Below are the Young's modulus, formation energy and bulk modulus of 13 crystals that contain sodium. All values come from calculations with PBEsol in VASP.

```
crystal      structure  Young's modulus (GPa)  formation energy (eV/atom)  bulk modulus (GPa)
NaLi2TaSe3S         Cm                     10                     -0.9948                9.38
K2Na2PCl        Pmn2_1                     20                     -0.7802               15.65
RbNaS3          Cmc2_1                     24                     -0.7550               17.98
Na2LiPb          F-43m                     23                     -0.1685               19.73
Na4ICl3          Pm-3m                     32                     -1.6768               22.30
Na3P2NO6          Imm2                     26                     -1.4961               23.29
Na2LiN3O6         Imm2                     22                     -0.9627               30.03
NaTlGeF6         F-43m                     40                     -2.4710               36.22
NaGa2AgTe4         I-4                     21                     -0.3516               36.56
BaNaSrClO6       F-43m                    139                     -1.3840               98.31
NaSc2AgO4         C2/m                    106                     -2.5766              102.02
NaPbO2          P4/mmm                    143                     -1.2268              103.55
Na2TaNbO6         P4/m                    264                     -2.6608              140.29
```

The Young's modulus mostly runs against the formation energy: crystals with a higher formation energy generally show a lower Young's modulus. Not every pair follows the tendency. Na2LiPb has the higher formation energy (-0.1685 eV/atom, compared with -0.9948 eV/atom for NaLi2TaSe3S), yet its Young's modulus is higher (23 GPa, compared with 10 GPa). NaPbO2 and Na4ICl3 also go against the tendency. The formation energy of NaPbO2 is higher, -1.2268 eV/atom compared with -1.6768 eV/atom, but its Young's modulus is higher, with 143 GPa against 32 GPa for Na4ICl3. The formation energy ranges from -2.6608 eV/atom for Na2TaNbO6 to -0.1685 eV/atom for Na2LiPb. A mean formation energy of -0.7087 eV/atom is found for the 3 crystals that contain lithium, against -1.5379 eV/atom for the remaining ones.